I ran revPBE calculations in SIESTA for 6 crystals of space group P2_1/m and collected their lattice parameter a and density in the table below. The column with the mean atomic mass comes from the formula alone.

| crystal | mean atomic mass (u) | a (Å) | density (g/cm³) |
|---|---|---|---|
| ZrHfRuN3 | 68.8 | 5.576 | 9.773 |
| ZrHfNbN3 | 67.4 | 5.626 | 9.498 |
| ZrHfTaN3 | 82.1 | 5.589 | 11.625 |
| CoNiSiGe | 54.6 | 5.385 | 7.001 |
| Al2Ni | 37.6 | 4.477 | 4.521 |
| Cu2AgSn | 88.4 | 5.048 | 8.728 |

Of all entries, ZrHfNbN3 shows the largest lattice parameter a (5.626 Å), while Al2Ni shows the smallest lattice parameter a (4.477 Å). Sorting the table by density puts most crystals in a similar order by lattice parameter a, so a higher density usually means a larger lattice parameter a. Not every crystal fits. Compared with ZrHfNbN3, ZrHfRuN3 has a higher density (9.773 g/cm³ versus 9.498 g/cm³) but a smaller lattice parameter a (5.576 Å versus 5.626 Å). Averaged over the 3 crystals that contain zirconium, the lattice parameter a is 5.597 Å, against 4.970 Å for the rest.